In this example, UPET and PET-OMat-S were used to calculate the volume per atom, density and formation energy for 13 crystals of space group Pm that contain carbon, and the results are collected in the table below.

<table>
<tr><th>crystal</th><th>volume per atom (Å³)</th><th>density (g/cm³)</th><th>formation energy (eV/atom)</th></tr>
<tr><td>CrMo3CN3</td><td>9.8</td><td>8.4</td><td>−0.4101</td></tr>
<tr><td>TiTa2Nb3C6</td><td>11.2</td><td>9.4</td><td>−0.6462</td></tr>
<tr><td>ZrHf2CN2</td><td>12.1</td><td>11.1</td><td>−1.5814</td></tr>
<tr><td>Zr5HfC2N4</td><td>12.4</td><td>8.0</td><td>−1.5652</td></tr>
<tr><td>Si8GeSnC6</td><td>12.9</td><td>3.9</td><td>0.1906</td></tr>
<tr><td>Ge3SnC4</td><td>13.7</td><td>5.8</td><td>0.5837</td></tr>
<tr><td>Ta7NbC2N2</td><td>13.8</td><td>14.2</td><td>−0.7440</td></tr>
<tr><td>ScNi6TeC2S</td><td>14.0</td><td>6.3</td><td>−0.1044</td></tr>
<tr><td>SiGe5SnC5</td><td>14.4</td><td>5.5</td><td>0.6620</td></tr>
<tr><td>Si3Ge5C4</td><td>14.9</td><td>4.6</td><td>0.4288</td></tr>
<tr><td>Si8Ge5C3</td><td>17.5</td><td>3.7</td><td>0.4607</td></tr>
<tr><td>Si3Sn5C4</td><td>18.8</td><td>5.3</td><td>0.5881</td></tr>
<tr><td>Si3Pb5C4</td><td>23.1</td><td>7.0</td><td>0.8296</td></tr>
</table>

Next, compare formation energy and volume per atom. In this table, a higher formation energy usually goes along with a larger volume per atom. Looking closely, CrMo3CN3 and Zr5HfC2N4 do not fit the pattern. The formation energy is −0.4101 eV/atom for CrMo3CN3 and −1.5652 eV/atom for Zr5HfC2N4, while the volume per atom is 9.8 Å³ for CrMo3CN3 and 12.4 Å³ for Zr5HfC2N4, so the volume per atom of CrMo3CN3 is smaller.

Consider the series Si3Ge5C4 14.9 Å³, Si3Sn5C4 18.8 Å³, Si3Pb5C4 23.1 Å³. From one crystal to the next, a single element is replaced by the one below it in the same group, and each time the volume per atom increases. Splitting the table into two groups helps. Those that contain silicon, 6 crystals in all, average 16.9 Å³ in volume per atom, compared with 12.4 Å³ for the rest.